# Selenium vacancies: calculated density of states near the Fermi level and defect formation energy

We calculated the density of states near the Fermi level and defect formation energy of 9 selenium vacancies at the PBE level with VASP. The values are listed in the table below.

| crystal | crystal structure | defect | DOS within 0.4 eV of the Fermi level (states/eV per atom) | defect formation energy (eV) |
|---|---|---|---|---|
| ZrSnSe4 | Imma | Se vacancy (next to 2 Sn and 1 Zr), cell of 23 atoms | 0.24 | 0.479 |
| NbSe2 | – | Se vacancy, sheet, cell of 35 atoms | 0.39 | 1.105 |
| PtTeSe | – | Se vacancy (site 1 of 3), sheet, cell of 35 atoms | 0.29 | 1.258 |
| AgSnSe2 | R-3m | Se vacancy, cell of 27 atoms | 0.32 | 1.466 |
| IrTeSe | R3 | Se vacancy (site 2 of 2), cell of 23 atoms | 0.57 | 1.508 |
| Cu2SeS | P3m1 | Se vacancy (site 1 of 3), cell of 35 atoms | 0.43 | 1.573 |
| FeCuIr4Se8 | F-43m | Se vacancy (next to 1 Cu and 3 Ir), cell of 27 atoms | 0.51 | 2.667 |
| TaWSe4 | – | Se vacancy (next to 1 Ta and 2 W), sheet, cell of 35 atoms | 0.47 | 2.849 |
| Nb2Se3 | P2_1/m | Se vacancy (3-fold site), cell of 29 atoms | 0.51 | 2.924 |

As a rule, though not in every case, the density of states near the Fermi level is higher for crystals whose defect formation energy is higher. The Se vacancy in TaWSe4 and the Se vacancy in IrTeSe depart from this trend: the Se vacancy in TaWSe4 has the higher defect formation energy (2.849 eV against 1.508 eV), yet its density of states near the Fermi level is lower (0.47 states/eV per atom against 0.57 states/eV per atom). The Se vacancy in IrTeSe shows the highest density of states near the Fermi level of all entries, 0.57 states/eV per atom. At the other end of the range lies the Se vacancy in ZrSnSe4, with 0.24 states/eV per atom.

The defect energies correspond to neutral defects, referenced to the pure elements for any atoms added or removed.